Results for the density, formation energy and volume per atom of crystals of three elements

For 12 crystals of three elements, the density, formation energy and volume per atom were computed at the PBE+D3(BJ) level with GPAW. The values are given in the table. Unlike the other columns, the mean atomic mass was derived from the formula rather than calculated.

```
crystal           density (g/cm³)  formation energy (eV/atom)  volume per atom (Å³)  mean atomic mass (u)
Bi3Te2Se (P3m1)              8.34                      -0.230                31.878                160.19
W4Se3S5 (P3m1)               8.58                      -0.805                18.263                 94.38
Ti3MoS8 (P-6m2)              3.82                      -1.199                17.964                 41.34
Mg2PI (R3m)                  2.95                      -0.697                29.048                 51.62
TiIN (Pmmn)                  5.12                      -1.328                20.425                 62.92
Be4TeO7 (F-43m)              4.13                      -2.165                 9.232                 22.97
TiSnSe4 (P2/m)               5.74                      -0.683                23.282                 80.41
Ge2TeS3 (P3m1)               4.85                      -0.252                21.073                 61.51
Ti2CO2 (I-4m2)               3.71                      -1.746                12.510                 27.95
LiCu2P2 (I4/mmm)             4.69                      -0.341                13.875                 39.20
SnAsBr (P3m1)                5.44                      -0.283                27.841                 91.18
BiSbTe (P3m1)                7.86                      -0.087                32.279                152.78
```

The data showed a general tendency for the volume per atom to be larger where the mean atomic mass was higher. One deviation concerned W4Se3S5 and Mg2PI. Although W4Se3S5 had the higher mean atomic mass, with 94.38 u against 51.62 u, its volume per atom (18.263 Å³) was smaller than that of Mg2PI (29.048 Å³).